The values in this table come from PET-MAD-S 1.6 calculations in UPET 0.3.1 and cover the elastic constant C44, lattice parameter c and volume per atom of 6 crystals of space group P422. Calculations of this kind do not show whether all of these crystals can be made, and some of them exist only on paper.

```
crystal     C44 (GPa)   c (Å)  volume per atom (Å³)
ZrHfSi2S8       48.80  5.5099                 18.57
ZrHfGe2S8       42.14  5.6360                 19.28
CaAl4PbS8       23.70  5.9255                 22.66
CaAl4PbSe8      21.68  6.1928                 25.90
TaNbSe8         26.78  6.4611                 23.01
CaAl4PbTe8      14.76  6.7416                 32.27
```

The table shows a tendency for the elastic constant C44 to decrease as the volume per atom increases. The tendency does not hold between TaNbSe8 and CaAl4PbS8: the volume per atom is 23.01 Å³ for TaNbSe8 and 22.66 Å³ for CaAl4PbS8, but the elastic constant C44 is 26.78 GPa for TaNbSe8 and 23.70 GPa for CaAl4PbS8, so TaNbSe8 has the higher elastic constant C44. The largest volume per atom belongs to CaAl4PbTe8 (32.27 Å³), the smallest to ZrHfSi2S8 (18.57 Å³). With only one element exchanged down its group, the volume per atom grows step by step: CaAl4PbS8 22.66 Å³, CaAl4PbSe8 25.90 Å³, CaAl4PbTe8 32.27 Å³.